## Crystals of three elements, calculated shear modulus, mean nearest-neighbour distance and Debye temperature

For 9 crystals of three elements, the shear modulus, mean nearest-neighbour distance and Debye temperature were calculated with PET-OMat-S, using UPET. The values are given in the table below.

| crystal | structure | shear modulus (GPa) | mean nearest-neighbour distance (Å) | elastic Debye temperature (K) |
|---|---|---|---|---|
| MgSnN2 | P3m1 | 59 | 2.0670 | 474 |
| Si8GeC | R3m | 57 | 2.2294 | 566 |
| NiSnAs2 | R3m | 15 | 2.4136 | 188 |
| Fe3Co4Pt | P4/mmm | 70 | 2.4497 | 379 |
| Mg5HgS6 | P3m1 | 18 | 2.4783 | 288 |
| Y2CN | R-3m | 74 | 2.4820 | 488 |
| HfNiSi | half-Heusler | 94 | 2.4980 | 421 |
| Al2CoNi5 | I4/mmm | 78 | 2.5101 | 478 |
| TaNbP2 | C2 | 111 | 2.5377 | 471 |

Crystals with a higher shear modulus mostly have a larger mean nearest-neighbour distance as well. An exception is found in MgSnN2 and NiSnAs2: MgSnN2 has the higher shear modulus of the two (59 GPa against 15 GPa), yet its mean nearest-neighbour distance is smaller than that of NiSnAs2 (2.0670 Å against 2.4136 Å). Of the crystals listed, TaNbP2 has the largest mean nearest-neighbour distance, at 2.5377 Å, and MgSnN2 the smallest, at 2.0670 Å.